The table below lists 9 point defects in crystals that contain scandium with their distance to the site's neighbours, density of states near the Fermi level and change in volume per atom. All of these values come from r2SCAN calculations run in VASP 6.6.1.

```
crystal   crystal structure                      defect  mean distance to neighbours (Å)  DOS within 0.4 eV of the Fermi level (states/eV per atom)  change in volume (%)
Mg2Sc              P6_3/mmc  Cd-doped, cell of 24 atoms                            3.198                                                      0.960                 −0.64
Sc6FeSb2              P-62m  Ge-doped, cell of 27 atoms                            2.942                                                      0.866                 −1.46
ScOs2              P6_3/mmc  Hf-doped, cell of 36 atoms                            3.075                                                      0.850                 −0.03
ScNi2           cubic Laves  Al-doped, cell of 24 atoms                            2.422                                                      0.716                  1.74
ScAuSi                P-6m2  In-doped, cell of 24 atoms                            2.630                                                      0.427                  2.27
ScH2               fluorite                     12.5% O                            2.057                                                      0.310                  4.87
ScInCu2             Heusler  Pb-doped, cell of 32 atoms                            2.831                                                      0.305                  0.78
ThSc3As4              Pm-3m                      25% Sn                            2.889                                                      0.254                  5.08
ScN               rock salt                       25% C                            2.277                                                      0.235                  3.02
```

The density of states near the Fermi level spans from 0.235 states/eV per atom for ScN with 25% C up to 0.960 states/eV per atom for Cd-doped Mg2Sc. As a rough pattern, crystals with a larger change in volume per atom tend to have a lower density of states near the Fermi level, though not every pair follows it. In-doped ScAuSi and Pb-doped ScInCu2 go against the trend. In-doped ScAuSi has the larger change in volume per atom of the two (2.27 % versus 0.78 %), but its density of states near the Fermi level of 0.427 states/eV per atom is higher than the 0.305 states/eV per atom we get for Pb-doped ScInCu2.